# Results for crystals of space group P-3m1: degree of spin polarisation near the Fermi level and basal-plane Drude plasma energy

This report covers 10 crystals of space group P-3m1. For each of them I calculated the degree of spin polarisation near the Fermi level and basal-plane Drude plasma energy with PBE in VASP 6.6.1, and the table gives the values.

| crystal | degree of spin polarisation (%) | basal-plane Drude plasma energy (eV) |
|---|---|---|
| FeNi2Pt | 66.52 | 6.672 |
| CoAg | 51.34 | 6.671 |
| Co3B | 50.72 | 5.720 |
| CoCu | 43.48 | 6.695 |
| FeNi2Ir | 35.83 | 6.202 |
| Zr2CrCN2 | 30.83 | 4.812 |
| Al3Co | 23.79 | 5.927 |
| Al3Co2Ni | 18.50 | 5.037 |
| Ti2CrCN2 | 13.11 | 4.698 |
| Hf2CrN3 | 10.87 | 5.361 |

FeNi2Pt comes out with the highest degree of spin polarisation near the Fermi level in the table, 66.52 %, while the lowest degree of spin polarisation near the Fermi level, 10.87 %, belongs to Hf2CrN3. As far as I can see, the basal-plane Drude plasma energy tends to follow the degree of spin polarisation near the Fermi level: where the degree of spin polarisation near the Fermi level is higher, the basal-plane Drude plasma energy is usually higher too. The trend fails for CoAg and CoCu. CoAg leads in degree of spin polarisation near the Fermi level, 51.34 % to 43.48 %, and yet its basal-plane Drude plasma energy of 6.671 eV is lower than the 6.695 eV of CoCu.